This table gives the electron affinity, mean nearest-neighbour distance and band gap of 15 films with (11-20) faces. The figures were calculated, using PBEsol within VASP.

| crystal | crystal structure | film | electron affinity (eV) | mean nearest-neighbour distance (Å) | band gap (eV) |
|---|---|---|---|---|---|
| Pb2TeSe(11-20) | R-3m | 4.5 Å | 3.508 | 2.875 | 1.3 |
| NaGdSeS(11-20) | R3m | 8.1 Å | 3.497 | 2.698 | 1.3 |
| Cd2TeSe(11-20) | P3m1 | 8.9 Å | 4.073 | 2.642 | 1.5 |
| Ga3Sb2As(11-20) | P3m1 | 4.2 Å | 3.888 | 2.508 | 1.1 |
| Cd2PCl(11-20) | P3m1 | 8.6 Å | 4.459 | 2.490 | 0.9 |
| ZrHgS3(11-20) | R-3c | 6.6 Å | 5.375 | 2.428 | 0.6 |
| GaInP2(11-20) | P3m1 | 6.0 Å | 4.507 | 2.380 | 1.0 |
| AlGaAsN(11-20) | R3m | 7.0 Å | 4.075 | 2.021 | 0.8 |
| Ga2AsN(11-20) | P3m1 | 3.6 Å | 3.282 | 1.979 | 2.1 |
| GaInN2(11-20) | P3m1 | 10.1 Å | 4.699 | 1.959 | 0.7 |
| YCuO2(11-20) | R-3m | 5.3 Å | 1.860 | 1.891 | 1.6 |
| GaBN2(11-20) | P3m1 | 8.6 Å | 3.079 | 1.604 | 2.1 |
| AlBN2(11-20) | P3m1 | 12.8 Å | 2.618 | 1.580 | 1.9 |
| AlB3N4(11-20) | P3m1 | 4.0 Å | 3.627 | 1.523 | 1.7 |
| BN(11-20) | wurtzite | 6.4 Å | 2.980 | 1.491 | 3.5 |

As a general trend, a crystal with a larger electron affinity tends to have a smaller band gap. The trend does not hold for Ga2AsN(11-20) and YCuO2(11-20). Although the electron affinity of Ga2AsN(11-20) is larger (3.282 eV against 1.860 eV), its band gap of 2.1 eV is larger than the 1.6 eV of YCuO2(11-20). Compare also GaInP2(11-20) with AlGaAsN(11-20). Of the two, GaInP2(11-20) has the larger electron affinity, 4.507 eV as opposed to 4.075 eV, and yet the larger band gap, 1.0 eV as opposed to 0.8 eV.